SIESTA was used with AM05 to calculate the band gaps of the 6 crystals of space group P-4m2 that contain arsenic tabulated below. The column giving mean atomic mass is obtained from each formula and is not an outcome of the calculations.

```
crystal	mean atomic mass (u)	band gap (eV)
Al4AsP3	34.47	1.3
GaAlAs2	61.64	1.1
AlInAs2	72.91	0.8
In4AsP3	78.39	0.4
GaInAs2	83.60	0.0
Ga2BiAs	105.84	0.0
```

Splitting the table, the 3 crystals that contain aluminium average 1.1 eV in band gap, and the remainder 0.1 eV. In most cases, the entries with a larger band gap are those with a lower mean atomic mass.

Band gaps calculated with AM05 are usually smaller than measured ones.